# The work function and density of states near the Fermi level of films with (10-10) faces that contain tellurium from calculation

Every value in the table below is a calculated one: VASP 6.6.1 was used with PBE to obtain the work function and density of states near the Fermi level of 7 films with (10-10) faces that contain tellurium. Keep in mind that a different method, PBEsol, was used to relax the crystal structures before these calculations were done.

| crystal | crystal structure | film | work function (eV) | DOS within 0.2 eV of the Fermi level (states/eV per atom) |
|---|---|---|---|---|
| Fe3TeSe2(10-10) | – | 10 Å, Te at the surface | 4.55 | 1.11 |
| Mn3CrTe4(10-10) | P-3m1 | 7.1 Å | 4.49 | 0.70 |
| ScTe(10-10) | NiAs type | 7.0 Å | 3.75 | 0.67 |
| CrTe(10-10) | NiAs type | 14.0 Å | 4.48 | 0.60 |
| PtTe(10-10) | NiAs type | 18.3 Å | 4.62 | 0.54 |
| MnNiTe2(10-10) | P-3m1 | 13.9 Å | 4.62 | 0.53 |
| PtTe2(10-10) | CdI2 type | 7.0 Å | 4.80 | 0.19 |

The work function is largest for PtTe2(10-10) (4.80 eV) and smallest for ScTe(10-10) (3.75 eV). A higher density of states near the Fermi level and a smaller work function tend to go together in these crystals, even if not every crystal fits the pattern. One exception is worth pointing out: Fe3TeSe2(10-10) has a higher density of states near the Fermi level than ScTe(10-10) (1.11 states/eV per atom against 0.67 states/eV per atom), but its work function is larger, 4.55 eV compared with 3.75 eV.